### Films that contain niobium and their calculated density of states near the Fermi level and work function

The following table summarizes the density of states near the Fermi level and work function calculated for 11 films that contain niobium, where every calculation used HSE06 in the unnamed plane-wave code. Structural relaxation preceded these calculations and was done with PBEsol.

| crystal | crystal structure | film | DOS within 0.2 eV of the Fermi level (states/eV per atom) | work function (eV) |
|---|---|---|---|---|
| Ta5Nb3Pd(100) | – | 10 Å, Nb at the surface | 0.72 | 3.530 |
| NbW8(100) | – | 10 Å, W at the surface | 0.46 | 4.332 |
| NbWSi(001) | – | 10 Å, Si at the surface | 0.52 | 4.732 |
| TiNbAl2Ag4(110) | – | 8 Å, Nb at the surface | 0.59 | 4.316 |
| Zr2Nb3Rh5(101) | – | 11 Å, Zr at the surface | 0.63 | 4.116 |
| Nb2Te3(100) | C2/m | 18.6 Å | 0.39 | 4.745 |
| NbWMo(001) | – | 10 Å, Mo at the surface | 1.19 | 3.662 |
| NbIr(101) | – | 9 Å, Nb at the surface | 0.65 | 4.648 |
| TaNbW(001) | – | 10 Å, Ta at the surface | 0.54 | 4.093 |
| TaNbIr2(101) | – | 9 Å, Ta at the surface | 0.63 | 4.788 |
| Ta3NbW(100) | – | 7 Å, Nb at the surface | 0.70 | 3.970 |

The work function tends to decrease as the density of states near the Fermi level increases, so that crystals whose density of states near the Fermi level is higher mostly show a smaller work function. For NbIr(101) and TaNbW(001) the tendency does not hold. With 0.65 states/eV per atom, the density of states near the Fermi level of NbIr(101) is higher than the 0.54 states/eV per atom of TaNbW(001), yet its work function, 4.648 eV, is larger than 4.093 eV.